## Lattice parameter c and formation energy of crystals of space group I4/mcm that contain sulfur

The table lists lattice parameter c and formation energy for 7 crystals of space group I4/mcm that contain sulfur. All values were calculated with PBEsol in the unnamed code.

| crystal | c (Å) | formation energy (eV/atom) |
|---|---|---|
| PbS2 | 7.4622 | −0.3527 |
| CsInS2 | 6.8833 | −0.9517 |
| RbInS2 | 6.7464 | −0.9457 |
| InTlS2 | 6.6292 | −0.5241 |
| KInS2 | 6.6712 | −0.9498 |
| InS | 6.5427 | −0.4453 |
| TlS | 6.8118 | −0.2244 |

The largest lattice parameter c belongs to PbS2 (7.4622 Å), and the smallest lattice parameter c to InS (6.5427 Å). Here the lattice parameter c of a crystal does not help to predict its formation energy. Going down a group gives KInS2 6.6712 Å, RbInS2 6.7464 Å, CsInS2 6.8833 Å. The lattice parameter c goes up every time.